Table of mean nearest-neighbour distance and surface energy for films that contain lithium

For 8 films that contain lithium, the mean nearest-neighbour distance and surface energy were calculated with MACE-MPA-0 using MACE, and the results are given below.

```
crystal           crystal structure    film  mean nearest-neighbour distance (Å)  surface energy (J/m²)
Li2IrReO6(11-20)                R-3  10.3 Å                                 1.89                    0.9
Li2TiO3(010)                   C2/c   4.3 Å                                 1.90                    2.0
Li2CdSiO4(100)                 C2/m   4.8 Å                                 1.90                    0.6
LiYNCl(11-20)                   R3m   3.5 Å                                 2.14                    0.9
LiInAsCl(11-20)                 R3m   4.2 Å                                 2.42                    0.4
Li3As(111)               Cu3Au type   4.5 Å                                 2.67                    0.5
Li3In(110)                    Fm-3m   9.4 Å                                 2.82                    0.5
LiInSn(110)            half-Heusler   7.1 Å                                 2.92                    0.4
```

The surface energy and the mean nearest-neighbour distance largely run in opposite directions: the larger the mean nearest-neighbour distance, the lower the surface energy in most cases. One deviation is found for Li3In(110) and LiInAsCl(11-20). The mean nearest-neighbour distance is 2.82 Å for Li3In(110) and 2.42 Å for LiInAsCl(11-20), while the surface energy is 0.5 J/m² and 0.4 J/m², so the surface energy of Li3In(110) is higher despite its larger mean nearest-neighbour distance.